The table lists the minimum direct gaps of 9 crystals that contain phosphorus, calculated with PBE+D3 in VASP 6.6.1. Before these calculations, the crystal structures were relaxed with PBE. Mean atomic mass is set by the formula alone and is not a calculated quantity.

| crystal | structure | minimum direct gap (eV) | mean atomic mass (u) |
|---|---|---|---|
| In5AsP4 | I-4m2 | 0.217 | 77.29 |
| AlIn3As2P2 | R3m | 0.278 | 72.90 |
| AlGa2In2P5 | R3m | 0.755 | 55.09 |
| SrHgPBr | Pmm2 | 0.987 | 99.77 |
| Bi3SbPClO4 | Cm | 1.018 | 87.91 |
| Al2InAs2P | Imm2 | 1.132 | 58.27 |
| Al5AsP4 | I-4m2 | 1.655 | 33.37 |
| AlGa2P3 | Imm2 | 1.973 | 43.23 |
| BaPSe3 | P2_1/c | 2.152 | 81.04 |

In this table, mean atomic mass and minimum direct gap show no clear relation.